Listed below are 15 crystals of two elements together with their net spin moments per atom. These values were obtained from SCAN calculations in VASP 6.6.1. The geometries were taken from an earlier relaxation with PBE. It should be kept in mind that the mean atomic mass follows from the composition and was not calculated.

```
crystal    structure  mean atomic mass (u)  net moment per atom (μB)
MnS        rock salt                  43.5                       2.4
Fe7Pt           Cmmm                  73.2                       2.4
Fe3Pt     Cu3Au type                  90.7                       2.3
Fe5Ni3         Im-3m                  56.9                       2.1
Fe4C           Pm-3m                  47.1                       2.1
Mn3Fe5         Im-3m                  55.5                       1.9
MnSi        P6_3/mmc                  41.5                       1.5
CrSi     zinc blende                  40.0                       1.0
CoAg         WC type                  83.4                       0.9
Co3O4          Fd-3m                  34.4                       0.8
Ni3Pt           Cmmm                  92.8                       0.7
MnB2          P6/mmm                  25.5                       0.7
V3Ga        P6_3/mmc                  55.6                       0.5
NiO             R-3m                  37.3                       0.0
MnGa       CsCl type                  62.3                       0.0
```

A mean net spin moment per atom of 2.2 μB is obtained for the 5 crystals that contain iron, against 0.8 μB for all others. No clear relation between net spin moment per atom and mean atomic mass is apparent in this table.